Calculated work function and maximum atomic spin moment of 10 films with (010) faces that contain nickel (PBEsol, the unnamed code).

```
crystal	crystal structure	film	work function (eV)	max. spin moment of an atom (μB)
Al6CoNiRu4(010)	Cmmm	18.5 Å	4.87	0.34
NbNiO4(010)	P2/c	10.9 Å	7.36	1.25
CoNiRu(010)	P2_1/m	6.4 Å	4.63	1.62
FeNiB2(010)	Amm2	7.1 Å	4.82	1.76
MnFe2Ni3B6(010)	–	9 Å, Mn at the surface	5.09	1.83
Fe2CoNi3B3(010)	–	8 Å, Co at the surface	4.33	1.89
Fe5Ni(010)	Cmmm	7.8 Å	4.97	2.71
FeCoNi(010)	Imm2	3.5 Å	4.77	2.75
Fe2Ni(010)	Immm	6.8 Å	4.57	2.81
Fe6Co5Ni(010)	Cmmm	5.9 Å	4.98	2.84
```

Across the table, maximum atomic spin moment and work function vary without a clear relation. The 7 crystals that contain iron have a mean work function of 4.79 eV, the others one of 5.62 eV.